## Screening crystals of space group Cmmm by minimum optical phonon frequency, mean nearest-neighbour distance and formation energy

The table below lists the minimum optical phonon frequency, mean nearest-neighbour distance and formation energy of 9 crystals of space group Cmmm, calculated with MACE-MPA-0 in MACE 0.3.16.

```json
[
  {"crystal": "NbSiO4", "min. optical phonon at Γ (cm⁻¹)": 148, "mean nearest-neighbour distance (Å)": 1.845, "formation energy (eV/atom)": -2.6034},
  {"crystal": "NbTlO4", "min. optical phonon at Γ (cm⁻¹)": -132, "mean nearest-neighbour distance (Å)": 2.051, "formation energy (eV/atom)": -1.8721},
  {"crystal": "ZrTi3Se8", "min. optical phonon at Γ (cm⁻¹)": 31, "mean nearest-neighbour distance (Å)": 2.521, "formation energy (eV/atom)": -1.0138},
  {"crystal": "TiNbSe4", "min. optical phonon at Γ (cm⁻¹)": 24, "mean nearest-neighbour distance (Å)": 2.529, "formation energy (eV/atom)": -0.8141},
  {"crystal": "ZrSi", "min. optical phonon at Γ (cm⁻¹)": 107, "mean nearest-neighbour distance (Å)": 2.723, "formation energy (eV/atom)": -0.5675},
  {"crystal": "Zr2InCoAu", "min. optical phonon at Γ (cm⁻¹)": 59, "mean nearest-neighbour distance (Å)": 2.690, "formation energy (eV/atom)": -0.4928},
  {"crystal": "Fe2CoPt", "min. optical phonon at Γ (cm⁻¹)": 88, "mean nearest-neighbour distance (Å)": 2.608, "formation energy (eV/atom)": -0.0820},
  {"crystal": "CoNi2Ru", "min. optical phonon at Γ (cm⁻¹)": 101, "mean nearest-neighbour distance (Å)": 2.550, "formation energy (eV/atom)": 0.1392},
  {"crystal": "CuIr", "min. optical phonon at Γ (cm⁻¹)": -89, "mean nearest-neighbour distance (Å)": 2.599, "formation energy (eV/atom)": 0.1886}
]
```

Crystals with a larger mean nearest-neighbour distance tend to have a higher formation energy as well, though not without exceptions. The rule does not hold for every pair. Although ZrSi has the larger mean nearest-neighbour distance (2.723 Å, compared with 2.550 Å for CoNi2Ru), its formation energy of -0.5675 eV/atom is lower than the 0.1392 eV/atom of CoNi2Ru. Averaged over the 3 crystals that contain niobium, the formation energy is -1.7632 eV/atom. For the remaining crystals the mean is -0.3047 eV/atom. A negative value in this table stands for an imaginary phonon frequency. An imaginary frequency means that the structure is not stable in this form.